## A look at transverse speed of sound, maximum zone-centre phonon frequency without LO shift, Poisson's ratio and density in crystals that contain hafnium

For 10 crystals that contain hafnium, the transverse speed of sound, maximum zone-centre phonon frequency without LO shift, Poisson's ratio and density listed here come from calculations with PET-MAD-S 1.6, carried out in UPET.

| crystal | transverse speed of sound (km/s) | max. phonon at Γ, no LO shift (cm⁻¹) | Poisson's ratio | density (g/cm³) |
|---|---|---|---|---|
| HfNbAlC (P-3m1) | 3.721 | 621.82 | 0.1954 | 8.36 |
| ZrHfTiN3 (Imm2) | 3.914 | 548.83 | 0.2471 | 8.90 |
| Hf2SiSn (P2_1/m) | 2.393 | 371.26 | 0.2758 | 10.61 |
| Hf4Si3Ge (P2/m) | 2.073 | 360.11 | 0.3352 | 10.14 |
| HfNb2MoN4 (Cm) | 4.124 | 661.50 | 0.2096 | 10.05 |
| ZrHfB2 (Pmc2_1) | 3.833 | 667.70 | 0.1656 | 9.14 |
| ScHfB2 (Pmc2_1) | 3.606 | 650.88 | 0.1454 | 7.75 |
| HfRuWC (P-6m2) | 2.728 | 616.32 | 0.3104 | 14.33 |
| Hf3As4 (C2/m) | 2.608 | 258.05 | 0.2077 | 9.23 |
| HfTiNbN3 (I4mm) | 3.715 | 584.34 | 0.2696 | 9.25 |

As a rule, crystals with a higher density here also have a higher Poisson's ratio, though the pattern is not without exceptions. Not every crystal follows suit. Although Hf3As4 exceeds ZrHfTiN3 in density, with 9.23 g/cm³ against 8.90 g/cm³, its Poisson's ratio of 0.2077 is lower than that of ZrHfTiN3, which is 0.2471. Of all the crystals listed, Hf4Si3Ge has the highest Poisson's ratio, namely 0.3352, and ScHfB2 the lowest, namely 0.1454.